The table lists density of states near the Fermi level and work function for 11 films that contain zirconium, calculated with PBEsol in VASP 6.6.1.

```
crystal	crystal structure	film	DOS within 0.2 eV of the Fermi level (states/eV per atom)	work function (eV)
ZrTi4N5(100)	C2/m	17.5 Å	0.399	3.8
Zr2Hf4Ta9(001)	–	9 Å, Zr at the surface	1.193	3.3
ZrTaN2(010)	C2/m	6.1 Å	0.498	3.8
Zr13Sn2O10(10-11)	–	12 Å, Sn at the surface	0.316	3.7
ZrHfSi2(001)	–	12 Å, Zr at the surface	0.596	3.2
ZrNi(010)	–	15 Å, Zr at the surface	0.885	3.6
Zr3CN(0001)	–	10 Å, C at the surface	0.729	4.6
Sc2Zr3(11-20)	–	8 Å, Sc at the surface	1.297	3.1
Zr4HfSe10(0001)	R-3m	15.0 Å	0.298	4.9
ZrHf3N4(11-20)	R-3m	4.8 Å	0.639	3.6
ZrTiC2(11-20)	R-3m	4.8 Å	0.516	3.7
```

There is a tendency for the work function to be smaller in crystals whose density of states near the Fermi level is higher. The tendency does not hold for Zr3CN(0001) and Zr13Sn2O10(10-11). The density of states near the Fermi level of Zr3CN(0001) is higher, at 0.729 states/eV per atom against 0.316 states/eV per atom, but its work function is larger: 4.6 eV against 3.7 eV. The work function ranges from 3.1 eV for Sc2Zr3(11-20) up to 4.9 eV for Zr4HfSe10(0001).